Calculated electron affinity, ionisation energy and minimum direct gap for films with (0001) faces

For 16 films with (0001) faces, the electron affinity, ionisation energy and minimum direct gap were calculated with PBEsol using VASP 6.6.1, and the results are collected in the table below.

| crystal | crystal structure | film | electron affinity (eV) | ionisation energy (eV) | minimum direct gap (eV) |
|---|---|---|---|---|---|
| C(0001) | P6_3/mmc | 14.6 Å, H-capped | 0.761 | 3.12 | 2.4 |
| Ge4H(0001) | – | 13 Å, H-capped, H at the surface | 4.124 | 4.31 | 0.2 |
| Ge(0001) | P6_3/mmc | 13.1 Å, H-capped | 4.125 | 4.31 | 0.2 |
| Si(0001) | P6_3/mmc | 9.5 Å, H-capped | 3.821 | 4.58 | 1.4 |
| Sn(0001) | P6_3/mmc | 7.5 Å, H-capped | 4.366 | 4.66 | 0.3 |
| Si4Cl(0001) | – | 13 Å, H-capped, Cl at the surface | 4.938 | 5.44 | 1.1 |
| Ga2Se3(0001) | P6_122 | 12.8 Å | 4.769 | 5.79 | 1.0 |
| Al3GaO6(0001) | – | 9 Å, Ga at the surface | 2.436 | 6.37 | 3.9 |
| In2O3(0001) | R-3c | 19.3 Å | 5.258 | 6.41 | 1.2 |
| Lu2O3(0001) | P-3m1 | 11.4 Å | 2.926 | 6.47 | 3.7 |
| LuOF(0001) | R-3m | 6.2 Å | 2.100 | 6.50 | 4.8 |
| AlGaO3(0001) | R-3 | 13.3 Å | 2.902 | 6.65 | 3.7 |
| ScIn3O6(0001) | – | 10 Å, Sc at the surface | 4.738 | 6.76 | 2.0 |
| ZnSnO3(0001) | R-3 | 4.7 Å | 4.232 | 6.77 | 2.5 |
| LiNbO3(0001) | R-3 | 9.4 Å | 2.751 | 6.78 | 4.0 |
| Ga2O3(0001) | R-3c | 13.4 Å | 4.153 | 6.94 | 2.8 |

On balance, a larger minimum direct gap goes with a higher ionisation energy in this set. C(0001) and Ga2Se3(0001) illustrate an exception: the minimum direct gap of C(0001) (2.4 eV) is larger than that of Ga2Se3(0001) (1.0 eV), but the ionisation energy of C(0001) (3.12 eV) is lower than that of Ga2Se3(0001) (5.79 eV). Al3GaO6(0001) and ScIn3O6(0001) also run against the tendency, in that the larger minimum direct gap belongs to Al3GaO6(0001) (3.9 eV, against 2.0 eV for ScIn3O6(0001)), while the ionisation energy of Al3GaO6(0001), 6.37 eV, is lower than the 6.76 eV found for ScIn3O6(0001).